Distance to the site's neighbours and change in volume per atom for a set of point defects in crystals that contain lithium

The table below lists the distance to the site's neighbours and change in volume per atom of 15 point defects in crystals that contain lithium. All values were calculated with PET-MAD-S 1.6 in UPET.

\begin{tabular}{lrrrr}
\hline
crystal & crystal structure & defect & mean distance to neighbours (Å) & change in volume (\%) \\
\hline
LiTiO2 & I4\_1/amd & 12.5\% Pb & 2.351 & 9.771 \\
LiPF6 & R-3 & Nb-doped, cell of 32 atoms & 1.899 & 7.687 \\
Li3Ti4O8 & C2/m & 25\% Hf & 2.092 & 4.961 \\
LiInO & P4/mmm & 12.5\% Mg, −1.5\% biaxial strain in the (001) plane & 2.035 & 1.544 \\
LiCuO & I4/mmm & Zn-doped, cell of 36 atoms & 2.033 & 1.385 \\
Li4HgRh2Si & R3m & Ge-doped, cell of 32 atoms & 2.568 & 0.762 \\
LiH & R-3m & Mg-doped, −2.4\% biaxial strain in the (111) plane, cell of 54 atoms & 1.927 & 0.464 \\
Li4ZnAg2Ge & R3m & Al-doped, cell of 32 atoms & 2.705 & 0.283 \\
Li4Ga2PdPt & R3m & Ge-doped, cell of 32 atoms & 2.582 & -0.148 \\
LiAg2Sn & Heusler & In-doped, cell of 32 atoms & 2.848 & -0.258 \\
BaNaLi4Si2 & Pmm2 & 6.25\% Ga & 2.638 & -0.415 \\
Li5In4 & P-3m1 & Al-doped, cell of 36 atoms & 3.085 & -1.027 \\
CaLi2 & cubic Laves & La-doped, cell of 24 atoms & 3.661 & -1.084 \\
Li2Si & R-3m & Zn-doped, cell of 24 atoms & 2.842 & -2.171 \\
Li & hcp & W-doped, cell of 48 atoms & 2.860 & -3.423 \\
\hline
\end{tabular}

At 9.771 %, LiTiO2 with 12.5% Pb tops the table in change in volume per atom, while W-doped Li sits at the bottom with -3.423 %. Crystals with a larger change in volume per atom tend to have a smaller distance to the site's neighbours, though the trend has exceptions. The trend does not hold for LiTiO2 with 12.5% Pb compared with Mg-doped LiH. Although LiTiO2 with 12.5% Pb has the larger change in volume per atom, 9.771 % against 0.464 %, its distance to the site's neighbours of 2.351 Å is larger than the 1.927 Å of Mg-doped LiH.